### Table of degree of spin polarisation near the Fermi level, net spin moment per atom and density of states near the Fermi level for crystals of space group Pm-3m

The table below lists the degree of spin polarisation near the Fermi level, net spin moment per atom and density of states near the Fermi level of 8 crystals of space group Pm-3m. All values were calculated with PBEsol in SIESTA 5.4.2.

| crystal | degree of spin polarisation (%) | net moment per atom (μB) | DOS within 0.2 eV of the Fermi level (states/eV per atom) |
|---|---|---|---|
| Mn3PdN | 20.27 | 1.80 | 0.74 |
| TiCr3N4 | 48.54 | 0.93 | 0.64 |
| Mn3AlC | 39.46 | 0.77 | 0.74 |
| Mn3ZnN | 16.25 | 0.76 | 0.78 |
| Cr4C3N | 41.37 | 0.69 | 0.82 |
| V3CdN | 6.93 | 0.26 | 1.21 |
| Co3SnC | 2.05 | 0.23 | 0.90 |
| ZnCo3C | 41.90 | 0.16 | 0.89 |

The density of states near the Fermi level ranged from 0.64 states/eV per atom for TiCr3N4 to 1.21 states/eV per atom for V3CdN. I found that a larger net spin moment per atom usually went together with a lower density of states near the Fermi level. An exception to this was V3CdN: its net spin moment per atom (0.26 μB) was larger than that of ZnCo3C (0.16 μB), but its density of states near the Fermi level (1.21 states/eV per atom) was higher than that of ZnCo3C (0.89 states/eV per atom).